Below are minimum direct gap, volume per atom and density of 10 crystals that contain tellurium. None of the values is measured. They were computed in SIESTA 5.4.2 with AM05. The mean atomic mass column needs no calculation. The formula alone fixes it.

| crystal | structure | minimum direct gap (eV) | volume per atom (Å³) | density (g/cm³) | mean atomic mass (u) |
|---|---|---|---|---|---|
| SrTe | rock salt | 2.785 | 36.7 | 4.873 | 108 |
| MgIn2Te4 | I-4 | 1.164 | 35.2 | 5.151 | 109 |
| CdTe | zinc blende | 0.740 | 35.2 | 5.668 | 120 |
| Cd4Te3Se | Pm | 0.615 | 32.7 | 5.791 | 114 |
| Na2Te | antifluorite | 2.144 | 32.4 | 2.962 | 58 |
| Mg2GaAgTe4 | I-42m | 1.224 | 32.2 | 4.750 | 92 |
| Hg3Pb3TeSe2S3 | P31m | 0.916 | 31.8 | 6.974 | 134 |
| SrMgTeSe | R3m | 1.921 | 28.3 | 4.669 | 80 |
| MgTe | NiAs type | 1.868 | 26.4 | 4.771 | 76 |
| YAgTeS | Pmm2 | 0.602 | 24.9 | 5.954 | 89 |

Sorting by minimum direct gap roughly reverses the order by density. The crystals with a larger minimum direct gap mostly show a lower density. Compare SrTe with Mg2GaAgTe4. The minimum direct gap of SrTe is larger, at 2.785 eV against 1.224 eV. The density of SrTe is higher, at 4.873 g/cm³ against 4.750 g/cm³. This breaks the trend. The minimum direct gap spans from 0.602 eV for YAgTeS to 2.785 eV for SrTe.

Whether each crystal can be made is not shown here. Some are purely hypothetical.